### Maximum zone-centre phonon frequency without LO shift, band gap and lattice parameter a of crystals with the rock-salt structure

For 8 crystals with the rock-salt structure I computed the maximum zone-centre phonon frequency without LO shift, band gap and lattice parameter a with WC in Quantum ESPRESSO, and the results are collected in the table below.

```
crystal  max. phonon at Γ, no LO shift (cm⁻¹)  band gap (eV)  a (Å)
CsBr                                       70           4.42   7.22
RbBr                                       83           4.28   6.87
PbSb                                       82           0.00   6.26
CsF                                       112           5.47   5.96
AgBr                                       90           0.47   5.68
HfN                                       505           0.00   4.51
TaC                                       554           0.00   4.45
WC                                        413           0.00   4.36
```

There is a general tendency for the lattice parameter a to be larger where the band gap is larger, with some exceptions. This does not hold for CsF and RbBr: the band gap of CsF is larger (5.47 eV compared with 4.28 eV), but its lattice parameter a is smaller, 5.96 Å against 6.87 Å.